Below are 8 crystals of space group Imm2 that contain tin. For each one, VASP calculations at the r2SCAN level give the band gap and effective hole mass shown. Calculations like these leave open whether every crystal in the list can be made, and some of them exist only on paper.

| crystal | band gap (eV) | hole mass (mₑ) |
|---|---|---|
| Si2GeSnO8 | 3.482 | 1.35 |
| Si5Sn | 0.504 | 0.20 |
| HfTiSn2O8 | 2.480 | 1.71 |
| Zr2SiSnO8 | 3.100 | 1.73 |
| Zn3Sn2O5 | 1.798 | 1.03 |
| Si2Sn | 0.453 | 0.15 |
| Si4SnC5 | 1.216 | 0.58 |
| SrSn6N8 | 1.944 | 2.08 |

As the effective hole mass rises, the band gap tends to rise too. SrSn6N8 does not fit this tendency: its effective hole mass is larger than that of Si2GeSnO8 (2.08 mₑ against 1.35 mₑ), yet its band gap is smaller, 1.944 eV against 3.482 eV. Averaged over the 4 crystals that contain oxygen, the band gap comes to 2.715 eV. The other crystals give a mean of 1.029 eV.